The following table contains calculated Young's modulus, longitudinal speed of sound and transverse speed of sound for 7 crystals that contain lead. The calculations were done with SCAN in VASP.

| crystal | structure | Young's modulus (GPa) | longitudinal speed of sound (km/s) | transverse speed of sound (km/s) |
|---|---|---|---|---|
| PbTe | rock salt | 66.78 | 3.13 | 1.820 |
| SnPb3Te3Se | P4/mmm | 68.63 | 3.27 | 1.886 |
| Pb2SeS | P4/mmm | 79.25 | 3.55 | 1.995 |
| La3PbC | Pm-3m | 106.42 | 4.06 | 2.426 |
| Ba2ZrPbO6 | P4/mmm | 216.64 | 5.99 | 3.443 |
| Ba2TiPbO6 | Fm-3m | 232.43 | 6.19 | 3.560 |
| ZrAl2PbO6 | P4/mmm | 351.30 | 7.46 | 4.384 |

In this set, the longitudinal speed of sound is highest for ZrAl2PbO6 and lowest for PbTe. If I rank the crystals by their transverse speed of sound, the ranking by longitudinal speed of sound is exactly the same. The 3 crystals that contain oxygen have a mean longitudinal speed of sound of 6.55 km/s, compared with 3.50 km/s for the others.